Computed mean nearest-neighbour distance and band gap across films with (010) faces

For each of 18 films with (010) faces, the table gives the mean nearest-neighbour distance and band gap as calculated with r2SCAN+rVV10 in the unnamed plane-wave code.

| crystal | crystal structure | film | mean nearest-neighbour distance (Å) | band gap (eV) |
|---|---|---|---|---|
| In2AuSb3(010) | Imm2 | 7.0 Å | 2.762 | 0.0 |
| TiSi(010) | Cmmm | 12.6 Å | 2.635 | 0.0 |
| Al6CuAg(010) | – | 12 Å, Cu at the surface | 2.608 | 0.0 |
| NiSn(010) | Pnma | 9.5 Å | 2.511 | 0.0 |
| RuTeSe(010) | Pmn2_1 | 18.5 Å | 2.492 | 0.2 |
| Al6CoNi3Ru2(010) | Cmmm | 6.2 Å | 2.452 | 0.0 |
| ZnSnAsP(010) | Cc | 8.1 Å | 2.408 | 0.8 |
| GaNiPdAs(010) | Pmn2_1 | 16.9 Å | 2.394 | 0.0 |
| Pt2SiGe(010) | P2_1/m | 7.3 Å | 2.392 | 0.0 |
| NiPtSi2(010) | Pmc2_1 | 5.8 Å | 2.298 | 0.0 |
| Ni2SiGe(010) | Pmc2_1 | 5.6 Å | 2.253 | 0.0 |
| InMoO4(010) | Cmmm | 6.8 Å | 1.985 | 0.0 |
| Na2GaCoO4(010) | C2/m | 5.9 Å | 1.968 | 0.8 |
| ScAlN2(010) | Pna2_1 | 13.7 Å | 1.906 | 3.0 |
| TaGaO4(010) | P2/c | 11.2 Å | 1.893 | 3.7 |
| Nb2O5(010) | Pmmn | 19.3 Å | 1.858 | 1.6 |
| NbAlO4(010) | Pbcn | 16.9 Å | 1.845 | 3.1 |
| KCSN(010) | Pbcm | 16.4 Å | 1.712 | 4.6 |

On the whole, the mean nearest-neighbour distance falls as the band gap rises. Compare RuTeSe(010) with Ni2SiGe(010): the band gap is 0.2 eV against 0.0 eV, so larger for RuTeSe(010), while the mean nearest-neighbour distance of RuTeSe(010) is larger, 2.492 Å against 2.253 Å.